**The maximum shift of a host atom, defect formation energy and maximum atomic spin moment of hydrogen interstitials from calculation**

This table holds calculated maximum shift of a host atom, defect formation energy and maximum atomic spin moment for 6 hydrogen interstitials. The calculations used rev-vdW-DF2 and were run in VASP 6.6.1.

```
crystal    crystal structure                            defect  max. shift of a host atom (Å)  defect formation energy (eV)  max. spin moment of an atom (μB)
NiPO3                   C2/m  H interstitial, cell of 31 atoms                          0.725                         −0.96                             1.511
FeRuCl6                P-31m  H interstitial, cell of 25 atoms                          0.335                          0.03                             3.550
CrTe2                  P-3m1  H interstitial, cell of 28 atoms                          0.134                          0.74                             2.691
FeI2               CdI2 type  H interstitial, cell of 25 atoms                          0.754                          0.80                             3.343
Sc2Ge2Te5              P-3m1  H interstitial, cell of 37 atoms                          0.120                          2.10                             0.250
C                       R-3m  H interstitial, cell of 37 atoms                          0.081                          2.89                             0.345
```

Crystals with a larger maximum shift of a host atom mostly have a lower defect formation energy. The H interstitial in FeI2 does not follow this: its maximum shift of a host atom is larger than that of the H interstitial in FeRuCl6 (0.754 Å against 0.335 Å), yet its defect formation energy is higher (0.80 eV against 0.03 eV).

The defects carry no charge, and each energy is for exchange of atoms with the pure elements.